# The effective hole mass and band gap of crystals of three elements

This section turns to 7 crystals of three elements, whose effective hole mass and band gap were computed with LDA as implemented in SIESTA and are listed in the table that follows. The calculations start from crystal structures that had already been relaxed with PBE.

| crystal | structure | hole mass (mₑ) | band gap (eV) |
|---|---|---|---|
| Al5AsP4 | I-4 | 0.3 | 1.448 |
| MgZn5O6 | P3m1 | 0.6 | 1.059 |
| Ca3ZnO4 | Pm-3m | 0.6 | 1.056 |
| NaLiSe | half-Heusler | 0.7 | 2.387 |
| KLiS2 | P3m1 | 0.9 | 0.952 |
| Ag2SnCl6 | P4/mnc | 2.4 | 1.052 |
| Zn5GeO6 | P3m1 | 3.1 | 0.380 |

Broadly speaking, the band gap falls as the effective hole mass rises in this set, so that crystals with a larger effective hole mass mostly show a smaller band gap. An exception can be seen in NaLiSe compared with MgZn5O6, since NaLiSe has a larger effective hole mass (0.7 mₑ as opposed to 0.6 mₑ) but a larger band gap (2.387 eV as opposed to 1.059 eV). The largest effective hole mass in the table is found for Zn5GeO6, namely 3.1 mₑ, and the smallest for Al5AsP4, namely 0.3 mₑ. Band gaps calculated with LDA are usually smaller than the measured ones.